## Comparing crystals of space group P-3m1 by mean nearest-neighbour distance and maximum atomic spin moment

Here the calculated mean nearest-neighbour distance and maximum atomic spin moment are shown for 6 crystals of space group P-3m1. The values come from LDA calculations carried out in GPAW.

```
crystal	mean nearest-neighbour distance (Å)	max. spin moment of an atom (μB)
CoPd	2.4685	1.8
BaMn2P2	2.3962	1.4
MnFe3Co2	2.3833	2.4
NiRh2	2.5261	0.2
LiCrS2	2.4081	2.6
Y2MnNiO6	1.9252	3.4
```

As a general tendency, the maximum atomic spin moment and the mean nearest-neighbour distance move in opposite directions: crystals whose maximum atomic spin moment is larger usually have a smaller mean nearest-neighbour distance. This does not hold for CoPd and BaMn2P2. Although CoPd has the larger maximum atomic spin moment of the two (1.8 μB against 1.4 μB), its mean nearest-neighbour distance is larger, at 2.4685 Å against 2.3962 Å. At 2.5261 Å, the mean nearest-neighbour distance of NiRh2 is the largest in this set, while Y2MnNiO6 has the smallest mean nearest-neighbour distance, 1.9252 Å.